Calculated values of density of states near the Fermi level and lattice parameter a are tabulated for 10 crystals of space group P-62m. The method is optB88-vdW and the program VASP 6.6.1.

```
crystal,DOS within 0.2 eV of the Fermi level (states/eV per atom),a (Å)
TiReSi,0.25,6.8163
InAg5,0.29,5.1241
Cu2Ge,0.30,7.1382
InCu5,0.32,4.6715
Ni2Ge,0.33,6.5098
HfGaNi,0.34,6.8501
ZrGaNi,0.43,6.8790
Ti2Ge,0.66,6.9605
TiGaNi,0.67,6.7573
InPd5,0.82,4.8806
```

The lattice parameter a ranges from 4.6715 Å for InCu5 to 7.1382 Å for Cu2Ge. The density of states near the Fermi level and the lattice parameter a appear unrelated for these crystals. The series TiGaNi 6.7573 Å, ZrGaNi 6.8790 Å, HfGaNi 6.8501 Å varies one element down a group, yet the lattice parameter a shows no steady trend.